The table lists the maximum zone-centre phonon frequency without LO shift and Poisson's ratio of 11 crystals of space group P4/mmm that contain nitrogen, calculated with PBEsol in the unnamed plane-wave code.

```
crystal    max. phonon at Γ, no LO shift (cm⁻¹)  Poisson's ratio
Li5HfAs2N                                613.53            0.206
Y2Sc5AlN8                                639.85            0.207
Zr2CN                                    521.47            0.208
Li5ZrAs2N                                601.87            0.215
Y2Sc5InN8                                625.73            0.217
Y2Sc5GaN8                                631.44            0.217
ZrHf3N4                                  535.43            0.253
HfNbV2N4                                 654.71            0.259
VCrCN                                    572.03            0.262
ZrNbN2                                   533.17            0.273
MgZr2N3Cl                                637.39            0.303
```

Knowing the Poisson's ratio of a crystal in this table says little about its maximum zone-centre phonon frequency without LO shift.